**Point defects in crystals that contain nitrogen compared by maximum gap near the Fermi level and substitution energy**

This section collects maximum gap near the Fermi level and substitution energy for 10 point defects in crystals that contain nitrogen. The values are results of r2SCAN calculations carried out with GPAW 26.7.0.

| crystal | crystal structure | defect | max. gap near the Fermi level (eV) | substitution energy (eV) |
|---|---|---|---|---|
| Si2N2O | Cmc2_1 | Na-doped, cell of 30 atoms | 4.0 | 9.5 |
| GeN2 | Pa-3 | B-doped, cell of 24 atoms | 1.7 | 1.9 |
| MgSiN2 | R-3m | Au-doped, cell of 28 atoms | 3.0 | 7.5 |
| Si3Sn3N8 | C2 | Al-doped, cell of 28 atoms | 1.7 | 0.3 |
| YScAlN3 | Cm | Zr-doped, cell of 24 atoms | 0.7 | 0.5 |
| Sc5AlN6 | C2/m | In-doped, cell of 24 atoms | 1.0 | 4.8 |
| Si3Ge3N8 | Pm | C-doped, cell of 28 atoms | 2.2 | 3.1 |
| NaSnN | P6_3mc | Sb-doped, cell of 24 atoms | 1.3 | 1.2 |
| CuCSN | P6_3mc | Cd-doped, cell of 32 atoms | 1.3 | 1.8 |
| Sn3N4 | P31c | S-doped, cell of 28 atoms | 0.4 | 0.0 |

There is a general tendency for the substitution energy to be higher in crystals whose maximum gap near the Fermi level is larger. An exception is found in Al-doped Si3Sn3N8 and In-doped Sc5AlN6. The maximum gap near the Fermi level is 1.7 eV for Al-doped Si3Sn3N8 and 1.0 eV for In-doped Sc5AlN6, so Al-doped Si3Sn3N8 has the larger maximum gap near the Fermi level, while its substitution energy, 0.3 eV, is lower than that of In-doped Sc5AlN6, 4.8 eV. The substitution energy ranges from 0.0 eV for S-doped Sn3N4 to 9.5 eV for Na-doped Si2N2O. Among the entries, 3 contain tin. Their mean substitution energy is 0.5 eV, compared with 4.2 eV for the rest.